### Values of band gap, electron affinity and ionisation energy for films that contain lithium

This table lists the band gap, electron affinity and ionisation energy of 8 films that contain lithium, calculated with PBEsol in GPAW 26.7.0.

```
crystal	crystal structure	film	band gap (eV)	electron affinity (eV)	ionisation energy (eV)
LiMgN(001)	Pnma	10.0 Å	0.459	2.44	2.9
Li3Bi(0001)	P6_3/mmc	4.2 Å	0.926	2.06	3.0
LiAgCl2(110)	P4/mmm	8.0 Å	1.235	3.66	4.9
Li2TiO3(010)	Immm	5.9 Å	1.050	3.87	4.9
Li2Ga2SeS3(11-20)	–	8 Å, Se at the surface	1.892	3.94	5.8
Li3Ag2I5(110)	–	10 Å, Ag at the surface	1.704	4.18	5.9
LiC(010)	Immm	12.0 Å	2.611	3.60	6.2
LiCl(001)	rock salt	10.2 Å	5.895	1.16	7.1
```

- The largest band gap in the table belongs to LiCl(001), at 5.895 eV, and the smallest band gap belongs to LiMgN(001), at 0.459 eV.
- Crystals with a larger band gap tend to have a higher ionisation energy as well.
- Li2Ga2SeS3(11-20) doesn't follow this tendency: its band gap is larger than that of Li3Ag2I5(110) (1.892 eV against 1.704 eV), yet its ionisation energy is lower (5.8 eV against 5.9 eV).